The table lists the maximum zone-centre phonon frequency without LO shift, effective electron mass and mean nearest-neighbour distance of 7 crystals of space group P-4m2, calculated with PBE in VASP.

| crystal | max. phonon at Γ, no LO shift (cm⁻¹) | electron mass (mₑ) | mean nearest-neighbour distance (Å) |
|---|---|---|---|
| ZnCdTe2 | 160 | 0.1 | 2.74 |
| Mg2TeS | 293 | 0.2 | 2.58 |
| Ga4P3N | 455 | 0.1 | 2.26 |
| Be2TeS | 568 | 0.4 | 2.24 |
| HfGeO4 | 708 | 0.2 | 1.95 |
| TiSiC2 | 747 | 0.5 | 1.95 |
| HfSiO4 | 752 | 0.3 | 1.88 |

As a rule, a higher maximum zone-centre phonon frequency without LO shift goes with a smaller mean nearest-neighbour distance in this table. The largest mean nearest-neighbour distance belongs to ZnCdTe2, the smallest to HfSiO4.